A comparison of elastic constant C11 and mean nearest-neighbour distance among crystals that contain indium

The table below lists the elastic constant C11 and mean nearest-neighbour distance of 18 crystals that contain indium, all calculated with PET-MAD-S 1.6 in UPET.

| crystal | C11 (GPa) | mean nearest-neighbour distance (Å) |
|---|---|---|
| BaSrIn6 (Fm-3m) | 52.82 | 3.4704 |
| InSn3 (Fm-3m) | 40.38 | 3.2553 |
| ZnInAg6 (P4/mmm) | 92.86 | 2.8671 |
| GaIn4Bi5 (R3m) | 63.32 | 2.8669 |
| InCuAg2Au (R3m) | 96.38 | 2.7784 |
| GaIn3Sb4 (R3m) | 78.11 | 2.7685 |
| CsRbLiInCl6 (F-43m) | 39.46 | 2.7544 |
| In5Sb3P2 (R3m) | 81.47 | 2.6628 |
| InCu2Ag (P3m1) | 113.31 | 2.6381 |
| Ga3In2Sb4P (R3m) | 80.32 | 2.6116 |
| Ga3In2BSb6 (P3m1) | 83.13 | 2.5968 |
| BeInAs (P6_3/mmc) | 120.70 | 2.5798 |
| AlInB2Sb4 (P-4m2) | 109.19 | 2.4440 |
| InB2Sb2As (I-4m2) | 122.33 | 2.3526 |
| Al2InBAs4 (R3m) | 118.13 | 2.3427 |
| LaAlInN3 (P3m1) | 238.08 | 2.2821 |
| Sc2InN3 (P-3m1) | 394.60 | 2.2553 |
| ScInN2 (I4_1/amd) | 326.23 | 2.2434 |

On the whole, the elastic constant C11 runs against the mean nearest-neighbour distance, with crystals of larger mean nearest-neighbour distance mostly showing a lower elastic constant C11. The trend does not hold for every pair. For ZnInAg6 the mean nearest-neighbour distance is 2.8671 Å, larger than the 2.7544 Å of CsRbLiInCl6, but the elastic constant C11 of ZnInAg6 is 92.86 GPa, which is higher than the 39.46 GPa found for CsRbLiInCl6. A further exception is found in InCuAg2Au and Ga3In2Sb4P. With 2.7784 Å, InCuAg2Au has a larger mean nearest-neighbour distance than Ga3In2Sb4P, which has 2.6116 Å, but the elastic constant C11 of InCuAg2Au, 96.38 GPa, is higher than the 80.32 GPa of Ga3In2Sb4P. For the 3 crystals that contain nitrogen, the elastic constant C11 averages 319.64 GPa. The remaining entries average 86.13 GPa.